### Crystals with the cubic perovskite structure compared by minimum direct gaps

We calculated the minimum direct gaps of 11 crystals with the cubic perovskite structure with HSEsol, using the unnamed plane-wave code, and collected the results in the table below. For the structures, we relied on a prior relaxation with PBE. Unlike the other columns, the mean atomic mass is simply worked out from the formula.

```
crystal	minimum direct gap (eV)	mean atomic mass (u)
CsPbBr3	2.373	116
BaSnO3	2.425	61
PbTiO3	2.721	61
BaTiO3	3.208	47
PbZrO3	3.383	69
HfPbO3	3.408	87
SnPbO3	3.637	75
NaNbO3	3.667	33
CaTiO3	3.806	27
LaAlO3	4.910	43
YAlO3	4.961	33
```

On the whole, the mean atomic mass goes down as the minimum direct gap goes up: where the minimum direct gap is larger, the mean atomic mass is mostly lower. The trend does not hold for HfPbO3 and BaSnO3. The minimum direct gap is 3.408 eV for HfPbO3 and 2.425 eV for BaSnO3, while the mean atomic mass is 87 u for HfPbO3, which is higher than the 61 u of BaSnO3. SnPbO3 and NaNbO3 have nearly the same minimum direct gap (3.637 eV and 3.667 eV), but clearly different mean atomic masses: 75 u for SnPbO3 and 33 u for NaNbO3. For the minimum direct gap, the range runs from 2.373 eV for CsPbBr3 up to 4.961 eV for YAlO3.